The minimum direct gaps of 9 crystals of two elements, calculated at the HSE06@PBE level with GPAW 26.7.0, are listed in the table. Prior to these calculations, all structures were relaxed with r2SCAN+D3(BJ). The values of the mean atomic mass are derived from the composition alone and are not results of the calculations.

| crystal | minimum direct gap (eV) | mean atomic mass (u) |
|---|---|---|
| PbBr4 (P-43m) | 1.478 | 105.36 |
| HgBr2 (P4_2/nmc) | 2.392 | 120.13 |
| AlSe (C2/m) | 2.815 | 52.98 |
| BiBr3 (P6_322) | 2.945 | 112.17 |
| GeBr4 (P-43m) | 3.571 | 78.45 |
| BaO (P4/nmm) | 5.126 | 76.66 |
| HfBr4 (P-43m) | 5.486 | 99.62 |
| H2S (P4_2nm) | 5.758 | 11.36 |
| AlCl3 (C2/m) | 6.719 | 33.33 |

As a general tendency, crystals whose minimum direct gap is larger have a lower mean atomic mass. An exception is provided by HfBr4 and AlSe: HfBr4 has the larger minimum direct gap (5.486 eV against 2.815 eV), yet its mean atomic mass is higher (99.62 u against 52.98 u).

The minimum direct gaps range from 1.478 eV for PbBr4 to 6.719 eV for AlCl3. Averaged over the 5 crystals that contain bromine, the minimum direct gap amounts to 3.174 eV. The average over the rest of the table is 5.104 eV.